Calculated maximum gap near the Fermi level and maximum atomic spin moment for point defects in crystals that contain germanium

This brief collects calculated values of maximum gap near the Fermi level and maximum atomic spin moment for 7 point defects in crystals that contain germanium. All calculations were done with r2SCAN in GPAW 26.7.0.

```
crystal    crystal structure                                     defect  max. gap near the Fermi level (eV)  max. spin moment of an atom (μB)
Ge3SnO8                 Cmmm                  P-doped, cell of 24 atoms                                0.45                              0.19
Si6GeC5                 P31m                                   5.56% Bi                                0.63                              0.10
Si5GeN8                   Pm  N vacancy (site 2 of 8), cell of 27 atoms                                1.66                              0.23
SiGe5N8                   Pm                                     20% In                                1.70                              0.14
MgGeN2                  R-3m                 Ag-doped, cell of 28 atoms                                1.80                              0.27
Si3Ge3N8                  Pm                  C-doped, cell of 28 atoms                                2.15                              0.25
Hf2GeSnO6                  –          Nb-doped, sheet, cell of 30 atoms                                2.29                              0.63
```

- The maximum gap near the Fermi level is largest for Nb-doped Hf2GeSnO6 and smallest for P-doped Ge3SnO8, with values of 2.29 eV and 0.45 eV.
- On the whole, the maximum atomic spin moment and the maximum gap near the Fermi level rise together: a larger maximum atomic spin moment mostly goes with a larger maximum gap near the Fermi level.
- One exception is P-doped Ge3SnO8. Its maximum atomic spin moment of 0.19 μB is larger than the 0.10 μB of Si6GeC5 with 5.56% Bi, but its maximum gap near the Fermi level, 0.45 eV, is smaller than that of Si6GeC5 with 5.56% Bi, 0.63 eV.
- Taking only the 4 crystals that contain nitrogen, the maximum gap near the Fermi level averages 1.83 eV. The remaining crystals average 1.12 eV.